**Computed formation energy, mean nearest-neighbour distance and effective hole mass of crystals that contain indium**

The table lists the formation energy, mean nearest-neighbour distance and effective hole mass of 13 crystals that contain indium, all calculated with PBEsol in VASP.

| crystal | structure | formation energy (eV/atom) | mean nearest-neighbour distance (Å) | hole mass (mₑ) |
|---|---|---|---|---|
| AlGaIn5BP8 | Pm | -0.1649 | 2.33 | 0.17 |
| InBN2 | Pmn2_1 | -0.1656 | 1.70 | 0.56 |
| Al2In2SbP3 | Amm2 | -0.2546 | 2.47 | 0.18 |
| AlGa4InAs3P3 | P1 | -0.3329 | 2.40 | 0.14 |
| Al2InAsP2 | I-4m2 | -0.3971 | 2.42 | 0.24 |
| Al3InP4 | I-42m | -0.4798 | 2.39 | 0.31 |
| AlGa4InN6 | Cm | -0.6371 | 1.94 | 0.49 |
| BaSrIn2As2 | Pm | -0.6984 | 2.89 | 0.23 |
| Y3AlInN5 | R3m | -1.2658 | 2.32 | 0.63 |
| Y2ScInN4 | R3m | -1.3973 | 2.33 | 0.42 |
| YSc3InN5 | Cm | -1.5556 | 2.24 | 0.53 |
| AlGaIn2O6 | Pm | -1.9528 | 1.96 | 1.52 |
| NbInO4 | Cmmm | -2.3028 | 2.00 | 1.92 |

The formation energy and the effective hole mass broadly run against each other: crystals whose formation energy is higher mostly have a smaller effective hole mass. An exception is InBN2: its formation energy is higher than that of BaSrIn2As2 (-0.1656 eV/atom against -0.6984 eV/atom), yet its effective hole mass is larger (0.56 mₑ against 0.23 mₑ). Dividing the table by whether the crystals contain phosphorus gives a mean formation energy of -0.3259 eV/atom for the 5 that do and -1.2469 eV/atom for those that do not.